## Results for point defects in crystals that contain nitrogen: maximum shift of a host atom, maximum gap near the Fermi level and outward shift of the neighbours

Listed below are 16 point defects in crystals that contain nitrogen together with their maximum shift of a host atom, maximum gap near the Fermi level and outward shift of the neighbours, as obtained from calculations with r2SCAN in the unnamed plane-wave code.

```
crystal     crystal structure                                               defect  max. shift of a host atom (Å)  max. gap near the Fermi level (eV)  mean outward shift of neighbours (Å)
ZrHf2N4                  Cmcm                  Hf-on-Zr antisite, cell of 42 atoms                          0.022                               0.255                                -0.015
SiGe3Sn2N8                R3m           Sn vacancy (6-fold site), cell of 27 atoms                          0.092                               0.497                                 0.024
YSc4N5                   C2/m   N vacancy (next to 4 Sc and 2 Y), cell of 49 atoms                          0.112                               0.672                                 0.082
YSc5In2N8                 R3m    Sc-on-In antisite (site 2 of 2), cell of 48 atoms                          0.050                               0.990                                -0.046
Si2Ge3SnN8                 Pm           Ge vacancy (site 3 of 3), cell of 27 atoms                          0.215                               1.136                                 0.049
PdN2O6                      –                   N vacancy, sheet, cell of 35 atoms                          1.194                               1.342                                -0.367
AlGaIn2N4                 I-4                  Al-on-Ga antisite, cell of 32 atoms                          0.052                               1.427                                -0.051
Sc3In2N5                 Immm                  Sc-on-In antisite, cell of 30 atoms                          0.057                               1.534                                -0.044
Ge3N4                    P31c            N vacancy (site 2 of 4), cell of 27 atoms                          0.088                               1.545                                -0.084
Ta3NbN4O4                  Cm            O vacancy (site 4 of 4), cell of 35 atoms                          0.171                               1.670                                 0.006
Al3InN4                  P3m1            N vacancy (site 3 of 4), cell of 31 atoms                          0.077                               1.778                                 0.002
Sc2GaInN4                P3m1                  Ga-on-In antisite, cell of 32 atoms                          0.161                               1.842                                -0.157
GaAlN2                  P-4m2  N vacancy (next to 2 Al and 2 Ga), cell of 31 atoms                          0.070                               2.324                                -0.030
Si3N4                  P6_3/m            N vacancy (site 1 of 2), cell of 41 atoms                          0.078                               2.646                                -0.078
Si3Ge3N8                   Cc    Si-on-Ge antisite (site 2 of 3), cell of 28 atoms                          0.094                               3.976                                -0.080
BN                   wurtzite                          B vacancy, cell of 47 atoms                          0.140                               4.649                                 0.138
```

For the crystals considered here, the outward shift of the neighbours and the maximum gap near the Fermi level vary largely independently of each other. Of all crystals listed, the B vacancy in BN shows the largest maximum gap near the Fermi level (4.649 eV). At the other end of the range stands the Hf-on-Zr antisite in ZrHf2N4, with 0.255 eV.